Maximum gap near the Fermi level and distance to the site's neighbours of point defects in crystals that contain molybdenum

This memo covers 8 point defects in crystals that contain molybdenum. Their maximum gap near the Fermi level and distance to the site's neighbours come from GFN1-xTB calculations run in tblite and are given in the table that follows.

```
crystal     crystal structure                             defect  max. gap near the Fermi level (eV)  mean distance to neighbours (Å)
WMoSe2S2                    –  As-doped, sheet, cell of 36 atoms                               1.583                            2.523
MoSeS                       –                       25% P, sheet                               1.024                            2.471
WMo3TeSe7                  Cm          S-doped, cell of 24 atoms                               0.970                            2.464
WMoSeS3                  P3m1         Cr-doped, cell of 24 atoms                               0.638                            2.376
W3MoS8                   Pmm2          N-doped, cell of 24 atoms                               0.565                            2.004
WMo2SeS5                 P3m1          V-doped, cell of 36 atoms                               0.527                            2.408
W2Mo2Se5S3               P3m1         Cr-doped, cell of 36 atoms                               0.394                            2.394
WMo3Se5S3                P3m1                            11.1% N                               0.324                            1.998
```

Sorting by maximum gap near the Fermi level and by distance to the site's neighbours gives broadly similar orders, since crystals with a larger maximum gap near the Fermi level tend to have a larger distance to the site's neighbours. A counterexample: Cr-doped WMoSeS3 (maximum gap near the Fermi level 0.638 eV, distance to the site's neighbours 2.376 Å) and V-doped WMo2SeS5 (maximum gap near the Fermi level 0.527 eV, distance to the site's neighbours 2.408 Å). The maximum gap near the Fermi level of Cr-doped WMoSeS3 is larger, yet its distance to the site's neighbours is smaller. N-doped W3MoS8 and Cr-doped W2Mo2Se5S3 are a further exception. The maximum gap near the Fermi level is larger for N-doped W3MoS8 (0.565 eV) than for Cr-doped W2Mo2Se5S3 (0.394 eV), but the distance to the site's neighbours does not follow, since 2.004 Å for N-doped W3MoS8 is smaller than 2.394 Å for Cr-doped W2Mo2Se5S3.